Results for crystals that contain tellurium: volume per atom and band gap

The following table gives calculated values for 13 crystals that contain tellurium: the volume per atom and band gap, obtained with r2SCAN in the unnamed code.

| crystal | volume per atom (Å³) | band gap (eV) |
|---|---|---|
| BaTe (WC type) | 44.1 | 1.9 |
| PbTe (P6_3/mmc) | 43.0 | 1.4 |
| CdTe (Imm2) | 35.2 | 1.1 |
| Sr2TeS (P4/mmm) | 33.0 | 2.4 |
| PbTe (CsCl type) | 31.7 | 0.0 |
| AsTe2 (rutile) | 31.5 | 0.0 |
| BiTe (CsCl type) | 29.8 | 0.0 |
| BiTe3 (Cu3Au type) | 29.6 | 0.0 |
| TiTe2 (CdI2 type) | 28.8 | 0.0 |
| TiTe2 (fluorite) | 27.1 | 0.0 |
| Te2S3 (P-3m1) | 26.1 | 0.0 |
| RuTe (Imm2) | 25.0 | 0.0 |
| PtTeSe (P3m1) | 23.6 | 0.0 |

There is a general trend in the table. When the band gap is larger, the volume per atom is in most cases larger as well. Not every pair follows the tendency. Sr2TeS has the larger band gap (2.4 eV, compared with 1.4 eV for PbTe (P6_3/mmc)), yet its volume per atom is smaller (33.0 Å³, compared with 43.0 Å³).